This table contains 9 crystals that contain titanium. Their bulk modulus, density, Young's modulus and volume per atom were not taken from experiment but calculated with SevenNet-l3i5 in SevenNet.

\begin{tabular}{lrrrr}
\hline
crystal & bulk modulus (GPa) & density (g/cm³) & Young's modulus (GPa) & volume per atom (Å³) \\
\hline
Ti2GeSnO6 (Fm-3m) & 194.5 & 5.3 & 228.13 & 11.993 \\
Ti2TaNbO8 (Pm) & 179.0 & 6.0 & 204.98 & 11.540 \\
ZrTiSi2 (Pmn2\_1) & 143.0 & 4.9 & 194.52 & 16.470 \\
TiCd2O4 (Pbam) & 146.5 & 6.5 & 124.14 & 12.378 \\
BaSrHfTiO6 (Pmmm) & 162.7 & 6.7 & 239.72 & 13.612 \\
TiCrNi2Sb2 (R3m) & 125.8 & 7.3 & 124.61 & 17.424 \\
HfTiH2 (Pm) & 135.7 & 8.4 & 61.25 & 11.351 \\
Zr2HfTi3H6 (Pm) & 124.9 & 6.1 & 62.29 & 11.542 \\
TiWSi2Ge2 (C2) & 169.5 & 8.0 & 193.59 & 14.989 \\
\hline
\end{tabular}

- Of all entries, BaSrHfTiO6 has the highest Young's modulus, at 239.72 GPa, and HfTiH2 the lowest, at 61.25 GPa.
- In general, a higher Young's modulus goes with a higher bulk modulus in this table, although the relation does not hold for every pair.
- One deviation is found for BaSrHfTiO6 and Ti2TaNbO8. The Young's modulus is 239.72 GPa for BaSrHfTiO6 and 204.98 GPa for Ti2TaNbO8, while the bulk modulus is 162.7 GPa and 179.0 GPa, so the bulk modulus of BaSrHfTiO6 is lower despite its higher Young's modulus.
- Averaged over the 4 crystals that contain oxygen, the Young's modulus is 199.24 GPa. For the other crystals the average is 127.25 GPa.